# Table of band gap and electron affinity for films with (010) faces

The table lists the band gap and electron affinity of 10 films with (010) faces. All values were calculated with vdW-DF in SIESTA. Before these calculations, the structures had been relaxed with PBEsol.

| crystal | crystal structure | film | band gap (eV) | electron affinity (eV) |
|---|---|---|---|---|
| SiGe3Br(010) | – | 13 Å, H-capped, Br at the surface | 0.37 | 4.889 |
| Ta2O5(010) | Pmmn | 13.0 Å | 0.93 | 4.501 |
| SiGe3H(010) | – | 13 Å, H-capped, H at the surface | 0.52 | 3.968 |
| Al2CdSnSb4(010) | Cm | 4.5 Å | 1.00 | 3.856 |
| SiGe3Cl(010) | – | 13 Å, H-capped, Cl at the surface | 0.41 | 5.406 |
| AlGaSe3(010) | Cm | 3.8 Å | 1.01 | 4.010 |
| SiGe3F(010) | – | 13 Å, H-capped, F at the surface | 0.36 | 6.775 |
| Al3GaS6(010) | Cm | 3.6 Å | 1.68 | 3.846 |
| YVPb2O6(010) | Amm2 | 6.2 Å | 2.35 | 2.639 |
| AlGa3SbAs3(010) | Cm | 4.1 Å | 1.63 | 3.470 |

The band gap ranges from 0.36 eV for SiGe3F(010) to 2.35 eV for YVPb2O6(010). The electron affinity mostly runs against the band gap. A larger band gap usually comes with a smaller electron affinity. Ta2O5(010) and SiGe3H(010) go against this. Although Ta2O5(010) has the larger band gap of the two (0.93 eV and 0.52 eV), its electron affinity of 4.501 eV is larger than the 3.968 eV of SiGe3H(010). Of the crystals listed, 4 contain germanium. Their mean band gap is 0.41 eV, while the remaining crystals average 1.43 eV.